For 9 point defects in crystals that contain niobium, the table gives the distance to the site's neighbours and change in volume per atom as calculated with r2SCAN in VASP 6.6.1.

```
crystal	crystal structure	defect	mean distance to neighbours (Å)	change in volume (%)
Nb3Ge	Pm-3n	25% Bi	2.9873	3.39
NbAl3	I4/mmm	Pb-doped, cell of 36 atoms	2.9152	1.73
Ta7Nb	Im-3m	Ti-doped, cell of 32 atoms	2.8684	-0.21
Sr2TiNbO6	I4/m	K-doped, cell of 30 atoms	2.8417	-0.37
Nb5Ge3	I4/mcm	16.7% Bi	2.8340	4.43
Nb4CoSi	P4/mcc	As-doped, cell of 24 atoms	2.6868	0.56
NbP	I4_1md	5.56% Se	2.5942	0.63
TaNb3As2P2	Pmm2	12.5% S	2.5575	-0.15
TaNb2N3	Pmn2_1	8.33% S	2.3426	3.56
```

The distance to the site's neighbours ranges from 2.3426 Å for TaNb2N3 with 8.33% S to 2.9873 Å for Nb3Ge with 25% Bi. The values of distance to the site's neighbours and change in volume per atom in the table appear unrelated. The 3 crystals that contain tantalum have a mean distance to the site's neighbours of 2.5895 Å, the others one of 2.8099 Å.